Using VASP with PBEsol, I calculated the surface energy and maximum atomic spin moment of 6 films that contain gold, as listed below.

| crystal | crystal structure | film | surface energy (J/m²) | max. spin moment of an atom (μB) |
|---|---|---|---|---|
| Mn2Au5(100) | C2/m | 4.5 Å | 1.495 | 4.1 |
| BaMnAu2(110) | P4/mmm | 9.7 Å | 0.456 | 4.1 |
| MnAlAu2(110) | Heusler | 6.7 Å | 1.223 | 4.0 |
| MnAu4(110) | I4/m | 13.7 Å | 1.419 | 4.0 |
| TiAu(110) | Pmma | 3.6 Å | 1.837 | 1.1 |
| TiAu2(001) | I4/mmm | 8.5 Å | 1.931 | 0.1 |

There was a general tendency for a higher surface energy to go with a smaller maximum atomic spin moment. This did not hold for Mn2Au5(100) compared with MnAlAu2(110). With a higher surface energy of 1.495 J/m² against 1.223 J/m², Mn2Au5(100) still had a larger maximum atomic spin moment, 4.1 μB against 4.0 μB. The lowest surface energy belonged to BaMnAu2(110) (0.456 J/m²) and the highest surface energy to TiAu2(001) (1.931 J/m²).